## Table of electron affinity and ionisation energy for films that contain silicon

The values in the table are computed ones: the electron affinity and ionisation energy of 9 films that contain silicon, from HSE06@PBE runs in GPAW. The crystal structures were relaxed beforehand with PBE, a different method from the one used for these values.

```
crystal,crystal structure,film,electron affinity (eV),ionisation energy (eV)
Si4F(111),–,"13 Å, H-capped, F at the surface",5.45,6.94
SiGeO4(010),P2_1/c,8.7 Å,5.19,9.81
CdSiAs2(110),I-42d,8.5 Å,4.03,5.48
SiO2(010),Pna2_1,14.3 Å,3.84,9.46
Si2Ge(001),C2/m,"13.5 Å, H-capped",3.44,4.80
SiGe(110),zinc blende,"9.9 Å, H-capped",3.17,4.88
Si5Sn(11-20),P3m1,"6.0 Å, H-capped",3.13,5.24
Si3Sn(11-20),R3m,"6.1 Å, H-capped",3.12,5.19
HfSiC2(11-20),R3m,8.3 Å,2.74,4.16
```

A higher ionisation energy is usually found in the crystals with a larger electron affinity, although not in every case. An example that breaks the trend is Si2Ge(001), which has a larger electron affinity than Si5Sn(11-20) (3.44 eV and 3.13 eV) but an ionisation energy that is lower (4.80 eV and 5.24 eV). Sorted from the highest ionisation energy to the lowest ionisation energy, the list starts with SiGeO4(010) at 9.81 eV and ends with HfSiC2(11-20) at 4.16 eV.